Calculated minimum direct gap, electron affinity and ionisation energy for films that contain tellurium

Listed below are 12 films that contain tellurium together with their minimum direct gap, electron affinity and ionisation energy. The values come from LDA calculations performed in GPAW. All calculations start from structures relaxed with PBEsol.

| crystal | crystal structure | film | minimum direct gap (eV) | electron affinity (eV) | ionisation energy (eV) |
|---|---|---|---|---|---|
| AgBiTeO(100) | P4/nmm | 8.1 Å | 0.2 | 4.0 | 4.3 |
| GeSnTe2(010) | Cm | 4.3 Å | 0.7 | 4.0 | 4.5 |
| Bi2Sb2Te3Se3(010) | C2/m | 4.2 Å | 1.2 | 3.4 | 4.7 |
| GeTe(11-20) | R3m | 8.3 Å | 0.8 | 4.1 | 4.7 |
| Ge2SnPb3Te6(110) | – | 10 Å, Ge at the surface | 0.4 | 4.4 | 4.8 |
| Ge5Te2Se2S(010) | Cm | 8.0 Å | 0.8 | 4.3 | 4.9 |
| Al2TeC(11-20) | R3m | 3.6 Å | 1.6 | 3.8 | 5.2 |
| Cd2HgTe2Se(11-20) | P3m1 | 6.7 Å | 1.1 | 4.3 | 5.4 |
| ZnCdTe2(11-20) | R3m | 6.6 Å | 1.6 | 3.8 | 5.4 |
| GaAgTe2(110) | I-42d | 6.7 Å | 0.9 | 4.7 | 5.5 |
| MgZnCdTe3(10-10) | P6_3mc | 7.7 Å | 1.6 | 3.9 | 5.6 |
| Zn2TeSe(11-20) | P3m1 | 6.2 Å | 2.1 | 3.8 | 5.8 |

The minimum direct gap is largest for Zn2TeSe(11-20) and smallest for AgBiTeO(100), with values of 2.1 eV and 0.2 eV respectively. The minimum direct gaps and ionisation energies broadly follow each other: where the minimum direct gap is larger, the ionisation energy is mostly higher too.

Al2TeC(11-20) and GaAgTe2(110) run counter to this tendency. Al2TeC(11-20) has the larger minimum direct gap of the two, 1.6 eV against 0.9 eV, but a lower ionisation energy, 5.2 eV against 5.5 eV. Another exception concerns Bi2Sb2Te3Se3(010) and Ge5Te2Se2S(010). Although the minimum direct gap of Bi2Sb2Te3Se3(010) (1.2 eV) is larger than that of Ge5Te2Se2S(010) (0.8 eV), the ionisation energy of Bi2Sb2Te3Se3(010) (4.7 eV) is lower than that of Ge5Te2Se2S(010) (4.9 eV).